# Computed minimum direct gap, electron affinity and ionisation energy for films with (0001) faces

For 11 films with (0001) faces, the table lists minimum direct gap, electron affinity and ionisation energy. These are calculated values, obtained with PBE in Quantum ESPRESSO.

```
crystal,crystal structure,film,minimum direct gap (eV),electron affinity (eV),ionisation energy (eV)
GeO2(0001),P3_121,5.8 Å,2.059,6.1,8.178
GaIn3O6(0001),–,"10 Å, Ga at the surface",1.657,5.3,6.977
Ge3N4(0001),–,"8 Å, N at the surface",0.719,5.2,5.933
ZnSnO3(0001),R-3,9.5 Å,1.975,4.9,6.884
SiO2(0001),P3_221,14.7 Å,3.772,4.6,8.378
SiSn(0001),P-6m2,"7.0 Å, H-capped",0.412,4.2,4.563
Si(0001),P6_3/mmc,"19.1 Å, H-capped",1.136,3.9,4.497
LaCl3(0001),P6_3/m,4.4 Å,4.541,3.7,8.253
SiGe(0001),R-3m,"6.5 Å, H-capped",1.318,3.5,4.828
Al5In2N7(0001),–,"15 Å, In at the surface",0.508,2.2,2.589
LuF3(0001),P-3c1,10.3 Å,6.850,2.1,8.850
```

Of all the crystals here, LuF3(0001) has the largest minimum direct gap (6.850 eV) and SiSn(0001) the smallest (0.412 eV). In most cases a larger minimum direct gap goes with a higher ionisation energy, although there are exceptions. Take ZnSnO3(0001) and GaIn3O6(0001), which do not fit: the minimum direct gap of ZnSnO3(0001) is larger (1.975 eV, against 1.657 eV for GaIn3O6(0001)), whilst its ionisation energy is lower (6.884 eV, against 6.977 eV).